Maximum gap near the Fermi level, maximum shift of a host atom and defect formation energy in a set of hydrogen interstitials in crystals that contain arsenic

The table below lists maximum gap near the Fermi level, maximum shift of a host atom and defect formation energy for 9 hydrogen interstitials in crystals that contain arsenic, all calculated with PBEsol in GPAW.

```
crystal,crystal structure,defect,max. gap near the Fermi level (eV),max. shift of a host atom (Å),defect formation energy (eV)
Na2MgZnAs2,P-4m2,"H interstitial, −2% biaxial strain in the (001) plane, cell of 25 atoms",0.208,0.148,1.3
Al5GaAs6,P3m1,"H interstitial, cell of 37 atoms",1.148,0.269,1.5
GaAlAs2,Cm,"H interstitial, cell of 33 atoms",0.831,0.369,1.6
AlAs,wurtzite,"H interstitial, cell of 37 atoms",1.563,0.455,1.6
GaAs,wurtzite,"H interstitial, cell of 37 atoms",0.392,0.472,1.7
BiAsO4,P2_1/c,"H interstitial, cell of 25 atoms",1.484,0.530,0.6
Al3AsP2,P3m1,"H interstitial, cell of 25 atoms",0.671,0.700,1.8
Al3As2P,I-4m2,"H interstitial, cell of 31 atoms",1.028,1.020,1.8
Al2AsP,P-4m2,"H interstitial, cell of 33 atoms",0.870,1.030,1.8
```

Crystals with a higher defect formation energy mostly have a larger maximum shift of a host atom as well, though not in every case. The H interstitial in GaAlAs2 goes against this: its defect formation energy is higher than that of the H interstitial in BiAsO4 (1.6 eV against 0.6 eV), yet its maximum shift of a host atom is smaller, 0.369 Å against 0.530 Å. For the 3 entries that contain phosphorus, the mean maximum shift of a host atom comes to 0.917 Å. The remaining crystals average 0.374 Å. Each defect is neutral, and the energies assume atoms are exchanged with the pure elements.